**Results for the Fermi velocity and volume per atom of crystals of space group Cmmm**

The table lists the Fermi velocity and volume per atom of 16 crystals of space group Cmmm, calculated with r2SCAN-L in VASP.

\begin{tabular}{lrr}
\hline
crystal & mean Fermi velocity (×10⁵ m/s) & volume per atom (Å³) \\
\hline
Ti2SiGe & 3.285 & 15.32 \\
AuPt3 & 3.755 & 16.22 \\
NbRu & 3.966 & 15.94 \\
CuPt3 & 4.759 & 14.85 \\
Mo2SiGe & 5.008 & 15.07 \\
RuW & 4.558 & 15.03 \\
HfW2N & 3.443 & 14.73 \\
VAl & 3.758 & 14.00 \\
W2SiGe & 6.324 & 15.12 \\
AuPd3 & 2.588 & 15.96 \\
HfTi2N & 3.529 & 14.82 \\
VMo & 4.885 & 14.56 \\
Pt3Rh & 3.137 & 15.29 \\
PdPt3 & 3.043 & 15.55 \\
NbW & 6.705 & 16.92 \\
AuRh3 & 3.010 & 14.98 \\
\hline
\end{tabular}

Among these crystals, the Fermi velocity was highest for NbW, with 6.705 ×10⁵ m/s, and lowest for AuPd3, with 2.588 ×10⁵ m/s. No clear relation between the Fermi velocity and the volume per atom was found in this table.